Calculated electron affinity, ionisation energy and band gap for films that contain cadmium

The following data cover 15 films that contain cadmium. For each, the table gives the electron affinity, ionisation energy and band gap, calculated with PBE in VASP.

| crystal | crystal structure | film | electron affinity (eV) | ionisation energy (eV) | band gap (eV) |
|---|---|---|---|---|---|
| CaCdAsCl(11-20) | P-6m2 | 4.7 Å | 2.75 | 4.75 | 1.99 |
| MnCdS2(11-20) | R3m | 8.2 Å | 4.27 | 4.86 | 0.60 |
| CdSnTe2(11-20) | R-3m | 4.4 Å | 4.08 | 4.92 | 0.85 |
| ZnCdHgTe3(010) | – | 9 Å, Te at the surface | 4.06 | 5.12 | 1.06 |
| Cd2HgTe3(100) | I-4m2 | 9.4 Å | 4.17 | 5.19 | 1.03 |
| Zn2Cd2Te3Se(11-20) | R3m | 11.1 Å | 4.05 | 5.31 | 1.26 |
| CdHg4Se5(100) | I-4m2 | 8.9 Å | 4.77 | 5.42 | 0.66 |
| Cd5Te3Se2(010) | Cm | 9.1 Å | 4.13 | 5.47 | 1.34 |
| Cd5Te4Se(010) | R3m | 4.6 Å | 3.57 | 5.48 | 1.91 |
| CdSe(110) | zinc blende | 11.0 Å | 4.48 | 5.69 | 1.20 |
| Cs2CdCl4(100) | I4/mmm | 10.8 Å | 2.82 | 5.98 | 3.15 |
| CdS(110) | zinc blende | 16.8 Å | 4.63 | 6.00 | 1.37 |
| Zn3CdS4(11-20) | – | 8 Å, S at the surface | 3.89 | 6.17 | 2.28 |
| CdZnS2(11-20) | P3m1 | 4.0 Å | 3.62 | 6.26 | 2.64 |
| V2Cd2O7(110) | C2/m | 16.6 Å | 4.62 | 7.15 | 2.53 |

Broadly, the band gap follows the ionisation energy: a higher ionisation energy mostly goes with a larger band gap. Compare CdHg4Se5(100) with CaCdAsCl(11-20): the ionisation energy of CdHg4Se5(100) is higher (5.42 eV against 4.75 eV), while its band gap is smaller (0.66 eV against 1.99 eV). This runs against the tendency.